# Computed density of states near the Fermi level and net spin moment per atom across crystals that contain tantalum

Calculations with WC in FLEUR gave the density of states near the Fermi level and net spin moment per atom shown here. The set covers 12 crystals that contain tantalum. The input structures had been relaxed with PBE first.

```
crystal	structure	DOS within 0.2 eV of the Fermi level (states/eV per atom)	net moment per atom (μB)
Ba2TaRuO6	P4/mmm	0.3	0.10
Ba2TaRuO6	Fm-3m	0.4	0.10
TaCrC2	P4/mmm	0.6	0.52
Ta2NbV2CrC4	Pm	0.6	0.00
Ta4Co2WMo	P4/mmm	0.6	0.25
Ta2MnFe	P4/mmm	0.7	0.19
TaRu3N4	P-3m1	0.8	0.00
TaFeNiPt	P4mm	1.0	0.85
TaCo6W	P-6m2	1.0	0.00
Ti2Ta2Co5Ni	P4/mmm	1.1	0.33
TiTaCo6	P4/mmm	1.2	0.51
TiTaNi4	F-43m	1.4	0.00
```

The density of states near the Fermi level gives no useful guide to the net spin moment per atom for these crystals.